Calculated defect formation energy, outward shift of the neighbours and maximum shift of a host atom of point defects in crystals that contain boron

This table brings together 9 point defects in crystals that contain boron and reports their defect formation energy, outward shift of the neighbours and maximum shift of a host atom, which we compute with SevenNet-l3i5 in SevenNet.

| crystal | crystal structure | defect | defect formation energy (eV) | mean outward shift of neighbours (Å) | max. shift of a host atom (Å) |
|---|---|---|---|---|---|
| AlBSbN | R3m | Sb vacancy, cell of 27 atoms | -0.234 | -0.6 | 1.02 |
| B3BiO6 | C2 | O vacancy (site 2 of 3), cell of 29 atoms | 4.596 | -0.1 | 0.59 |
| AlGaBAs3 | P3m1 | Ga vacancy, cell of 23 atoms | 1.705 | -0.3 | 0.33 |
| Re7B3 | P6_3mc | Re vacancy (site 3 of 3), cell of 39 atoms | 1.771 | -0.2 | 0.25 |
| MgScB4 | Pmmm | B vacancy (site 2 of 2), cell of 23 atoms | 2.077 | 0.2 | 0.15 |
| Ni2B | I4/mcm | Ni vacancy, cell of 23 atoms | 0.827 | 0.0 | 0.14 |
| BN | wurtzite | N vacancy, cell of 47 atoms | 5.895 | 0.0 | 0.06 |
| TiTaB4 | P6/mmm | Ta vacancy, cell of 23 atoms | 2.659 | 0.0 | 0.03 |
| EuB6 | Pm-3m | Eu vacancy, cell of 27 atoms | 4.974 | 0.0 | 0.01 |

At the top of the range in maximum shift of a host atom stands the Sb vacancy in AlBSbN with 1.02 Å. At the bottom stands the Eu vacancy in EuB6 with 0.01 Å. Crystals with a larger outward shift of the neighbours tend to have a smaller maximum shift of a host atom. Compare the B vacancy in MgScB4 with the Ta vacancy in TiTaB4: the outward shift of the neighbours of the B vacancy in MgScB4, 0.2 Å, exceeds that of the Ta vacancy in TiTaB4, 0.0 Å, yet the maximum shift of a host atom of the B vacancy in MgScB4, 0.15 Å, is larger than the 0.03 Å of the Ta vacancy in TiTaB4.

The defects are neutral, and their energies refer to atoms exchanged with the pure elements.